Calculated minimum direct gap, electron affinity and ionisation energy of 10 films with (110) faces (HSE06, VASP). The structures used here were relaxed with PBEsol in advance.

| crystal | crystal structure | film | minimum direct gap (eV) | electron affinity (eV) | ionisation energy (eV) |
|---|---|---|---|---|---|
| CsCl(110) | rock salt | 4.9 Å | 5.54 | 1.1 | 6.61 |
| NaBr(110) | rock salt | 10.5 Å | 4.81 | 2.0 | 6.76 |
| RbI(110) | CsCl type | 15.4 Å | 4.20 | 1.4 | 5.62 |
| AlAgS2(110) | I-42d | 4.0 Å | 4.12 | 3.2 | 7.01 |
| CaTe(110) | rock salt | 8.9 Å | 2.63 | 2.4 | 4.86 |
| GaP(110) | – | 8 Å, P at the surface | 2.53 | 3.9 | 5.81 |
| CdTe(110) | zinc blende | 9.3 Å | 2.27 | 3.5 | 5.75 |
| AlAs(110) | zinc blende | 14.1 Å | 2.04 | 4.3 | 5.81 |
| GaAs(110) | zinc blende | 10.1 Å | 1.86 | 4.0 | 5.32 |
| InCuSe2(110) | I-42d | 10.2 Å | 1.47 | 4.2 | 5.65 |

The largest minimum direct gap belongs to CsCl(110), at 5.54 eV. The smallest minimum direct gap belongs to InCuSe2(110), at 1.47 eV. Crystals with a larger electron affinity mostly have a smaller minimum direct gap. Compared with RbI(110), NaBr(110) has the larger electron affinity (2.0 eV against 1.4 eV), yet its minimum direct gap of 4.81 eV is larger than the 4.20 eV of RbI(110).